The table below lists the volume per atom, band gap and density of 9 crystals of space group Fd-3m, all calculated with PBE in CP2K.

```
crystal	volume per atom (Å³)	band gap (eV)	density (g/cm³)
CsOs2O6	14.9	0.0	7.56
LiZn	14.7	0.0	4.08
Ir	15.6	0.0	20.51
Al3Te4	28.8	0.0	4.87
WN2	25.9	0.7	4.54
Nb2Pb2O7	14.5	1.0	7.41
Nb2Cd2O7	13.2	2.0	5.96
Ta2Cd2O7	13.0	2.1	8.10
Lu2Zr2O7	13.0	2.4	7.47
```

There is a rough trend that the band gap is smaller where the volume per atom is larger. WN2 and LiZn go the other way. Although the volume per atom of WN2 (25.9 Å³) is larger than that of LiZn (14.7 Å³), the band gap of WN2 (0.7 eV) is larger than that of LiZn (0.0 eV). LiZn and Nb2Pb2O7 are a good example that a similar volume per atom does not mean a similar band gap: 14.7 Å³ and 14.5 Å³, but 0.0 eV and 1.0 eV. Crystals that contain oxygen (5 of them) have a mean band gap of 1.5 eV, compared with 0.2 eV for the others.